The table lists the surface energy and mean nearest-neighbour distance of 11 films with (100) faces that contain silver, calculated with PET-OMAD-S in UPET 0.3.1.

| crystal | crystal structure | film | surface energy (J/m²) | mean nearest-neighbour distance (Å) |
|---|---|---|---|---|
| KAgTe(100) | P4/nmm | 14.2 Å | 0.297 | 2.98 |
| CaAg(100) | Cmcm | 8.1 Å | 0.694 | 2.93 |
| LaAgSb2(100) | P4/nmm | 8.8 Å | 0.758 | 2.91 |
| ScAg2(100) | I4/mmm | 7.1 Å | 1.610 | 2.83 |
| AlAg3(100) | I4/mmm | 6.0 Å | 1.223 | 2.79 |
| LiAg3(100) | I4/mmm | 4.0 Å | 0.992 | 2.73 |
| TiAg(100) | P4/nmm | 8.6 Å | 1.821 | 2.73 |
| CuAgRu(100) | I4mm | 6.6 Å | 1.673 | 2.49 |
| Ag2SiSe3(100) | Cmc2_1 | 12.0 Å | 0.113 | 2.36 |
| ZrZnAgC2(100) | I-4m2 | 6.1 Å | 0.899 | 1.98 |
| Ag2GeO3(100) | Pmmn | 4.6 Å | 0.755 | 1.88 |

In this table, surface energy and mean nearest-neighbour distance show no clear relation. The surface energy hardly differs between LaAgSb2(100) (0.758 J/m²) and Ag2GeO3(100) (0.755 J/m²), while the mean nearest-neighbour distance does (2.91 Å against 1.88 Å).